### Films with (110) faces: density of states near the Fermi level and work function

This entry collects the density of states near the Fermi level and work function of 10 films with (110) faces. All values come from revPBE calculations run in PySCF 2.15.1. Before these calculations, each structure was relaxed with PBEsol.

| crystal | crystal structure | film | DOS within 0.2 eV of the Fermi level (states/eV per atom) | work function (eV) |
|---|---|---|---|---|
| Al2SbAs(110) | – | 8 Å, As at the surface | 0.25 | 4.721 |
| In2PbTe3(110) | – | 13 Å, Pb at the surface | 0.33 | 3.905 |
| Al2BiSb(110) | – | 8 Å, Bi at the surface | 0.35 | 4.362 |
| ZnAlPd(110) | – | 8 Å, Zn at the surface | 0.38 | 3.929 |
| AlSb(110) | – | 8 Å, Sb at the surface | 0.40 | 4.782 |
| ZnAl2HgPd2(110) | – | 8 Å, Hg at the surface | 0.45 | 3.946 |
| InTe(110) | – | 13 Å, In at the surface | 0.48 | 4.195 |
| LiPb(110) | CsCl type | 9.9 Å | 0.49 | 3.621 |
| MoSiGe(110) | I4mm | 11.5 Å | 0.50 | 4.153 |
| Ta4SeS(110) | P4mm | 9.4 Å | 0.53 | 4.020 |

No crystal here exceeds AlSb(110) in work function, and none falls below LiPb(110), whose value of 3.621 eV compares with 4.782 eV for AlSb(110). Plotted against each other, the density of states near the Fermi level and the work function of these crystals scatter without a clear trend. Taking only the 3 crystals that contain antimony, the work function averages 4.622 eV, whereas the others average 3.967 eV.